Computed elastic constant C12, transverse speed of sound and volume per atom across crystals of space group R-3m that contain copper

Here we compare elastic constant C12, transverse speed of sound and volume per atom for 14 crystals of space group R-3m that contain copper. The values come from calculations with SevenNet-0, run in SevenNet 0.13.0.

| crystal | C12 (GPa) | transverse speed of sound (km/s) | volume per atom (Å³) |
|---|---|---|---|
| CuPtO2 | 113 | 2.2 | 11.028 |
| Co5Cu3 | 122 | 2.4 | 11.391 |
| AlCu | 82 | 2.4 | 13.720 |
| Nb7Cu6 | 143 | 2.2 | 15.165 |
| CuBiTe2 | 50 | 1.3 | 27.097 |
| MnCuTe2 | 44 | 1.9 | 21.797 |
| Cu3AgO2 | 54 | 1.3 | 14.035 |
| CuAsTe2 | 47 | 1.8 | 23.443 |
| Cu3Ir | 168 | 1.9 | 12.960 |
| Ni5Cu3 | 142 | 2.6 | 11.055 |
| AlInCu2O4 | 85 | 2.6 | 12.156 |
| Fe2NiCu | 111 | 2.7 | 11.237 |
| CuScO2 | 73 | 3.1 | 13.046 |
| NaCu3O2 | 78 | 0.9 | 14.685 |

Elastic constant C12 spans from 44 GPa for MnCuTe2 to 168 GPa for Cu3Ir. So Cu3Ir has the highest elastic constant C12 and MnCuTe2 the lowest elastic constant C12. Look at elastic constant C12 and volume per atom side by side. A higher elastic constant C12 usually comes with a smaller volume per atom. Take Nb7Cu6 and AlInCu2O4. Nb7Cu6 has the higher elastic constant C12, 143 GPa against 85 GPa. But its volume per atom is larger, 15.165 Å³ against 12.156 Å³. Group the crystals by whether they contain tellurium. There are 3 that do, with a mean elastic constant C12 of 47 GPa. The others have a mean of 106 GPa.